### Work function and mean nearest-neighbour distance across films with (010) faces

What follows are the calculated work function and mean nearest-neighbour distance of 9 films with (010) faces. The method was PBE, and the program was GPAW.

```
crystal           crystal structure                    film  work function (eV)  mean nearest-neighbour distance (Å)
Ca6MgAu(010)                   C2/m                   8.7 Å                 2.8                                3.136
Ba6AlGa2As3(010)                  –  8 Å, Ga at the surface                 2.9                                3.024
ZrGa2(010)                     Cmmm                   6.5 Å                 3.9                                2.827
Ga9SnPb2(010)                     –  8 Å, Pb at the surface                 4.0                                2.611
BaPSe3(010)                  P2_1/c                  12.2 Å                 4.3                                2.439
CoWP(010)                      Pnma                   5.6 Å                 4.9                                2.283
MoGeO4(010)                    Cmmm                  13.4 Å                 5.2                                1.912
MgZn2CdO4(010)                 Amm2                  12.0 Å                 5.4                                1.963
PtF4(010)                      Fdd2                   9.6 Å                 8.2                                1.902
```

There is a clear tendency here. The work function is usually smaller when the mean nearest-neighbour distance is larger. Compare MgZn2CdO4(010) with MoGeO4(010). The mean nearest-neighbour distance is 1.963 Å for MgZn2CdO4(010) and 1.912 Å for MoGeO4(010). The work function is 5.4 eV for MgZn2CdO4(010) and 5.2 eV for MoGeO4(010). So MgZn2CdO4(010) has the larger mean nearest-neighbour distance but the larger work function.

By mean nearest-neighbour distance, MoGeO4(010) and PtF4(010) are close to twins, at 1.912 Å and 1.902 Å. By work function, they are clearly apart, at 5.2 eV and 8.2 eV. Among the crystals, 3 contain gallium. Their mean work function is 3.6 eV, compared with 5.1 eV for the others. The work function is largest for PtF4(010) (8.2 eV) and smallest for Ca6MgAu(010) (2.8 eV).